Calculated density of states near the Fermi level, work function and surface energy of films with (001) faces

Each of the 7 films with (001) faces below appears with its density of states near the Fermi level, work function and surface energy. The values come from calculations with PW91 in SIESTA 5.4.2.

| crystal | crystal structure | film | DOS within 0.2 eV of the Fermi level (states/eV per atom) | work function (eV) | surface energy (J/m²) |
|---|---|---|---|---|---|
| ZrNi(001) | Cmcm | 6.1 Å | 1.060 | 3.33 | 2.1 |
| TiW4(001) | C2/m | 8.2 Å | 0.973 | 3.56 | 3.8 |
| WMo2(001) | Fmmm | 20.0 Å | 0.740 | 4.15 | 2.9 |
| PtSi(001) | Pnma | 6.0 Å | 0.534 | 4.66 | 1.5 |
| OsO2(001) | rutile | 11.2 Å | 0.413 | 3.92 | 2.1 |
| Cr3S4(001) | C2/m | 10.8 Å | 0.399 | 5.06 | 1.4 |
| Cu(001) | fcc | 8.9 Å | 0.267 | 4.33 | 1.8 |

ZrNi(001) has the highest density of states near the Fermi level in the table, 1.060 states/eV per atom, and Cu(001) the lowest, 0.267 states/eV per atom. Crystals with a larger work function tend to have a lower density of states near the Fermi level. WMo2(001) and OsO2(001) run against this trend: WMo2(001) has the larger work function (4.15 eV against 3.92 eV), yet its density of states near the Fermi level is higher, 0.740 states/eV per atom against 0.413 states/eV per atom.